Data on selenium interstitials: gap between filled and empty levels and defect formation energy

The gap between filled and empty levels and defect formation energy of the 7 selenium interstitials in the following table are calculated values, obtained with PBE as implemented in VASP 6.6.1.

\begin{tabular}{lrrrr}
\hline
crystal & crystal structure & defect & gap between filled and empty levels (eV) & defect formation energy (eV) \\
\hline
RuTeSe & Pmn2\_1 & Se interstitial, cell of 25 atoms & 0.2 & 3.9 \\
Sb2Te2Se & Pm & Se interstitial, cell of 31 atoms & 0.2 & 0.8 \\
LiGaSe2 & R3m & Se interstitial, cell of 29 atoms & 0.4 & 1.1 \\
Zn2TeSe & P3m1 & Se interstitial, cell of 37 atoms & 0.6 & 1.5 \\
Zn3Cd2SeS4 & R3m & Se interstitial, cell of 41 atoms & 0.7 & 1.9 \\
TeSe5 & P1 & Se interstitial, cell of 31 atoms & 0.8 & 0.8 \\
Zn3Te2Se & P3m1 & Se interstitial, cell of 25 atoms & 0.8 & 1.6 \\
\hline
\end{tabular}

Taken separately, the 3 crystals that contain zinc average 0.7 eV in gap between filled and empty levels, and the rest average 0.4 eV. The values give no clear sign that the gap between filled and empty levels depends on the defect formation energy here. Only neutral defects are treated, and the energies assume that atoms are exchanged with the pure elements.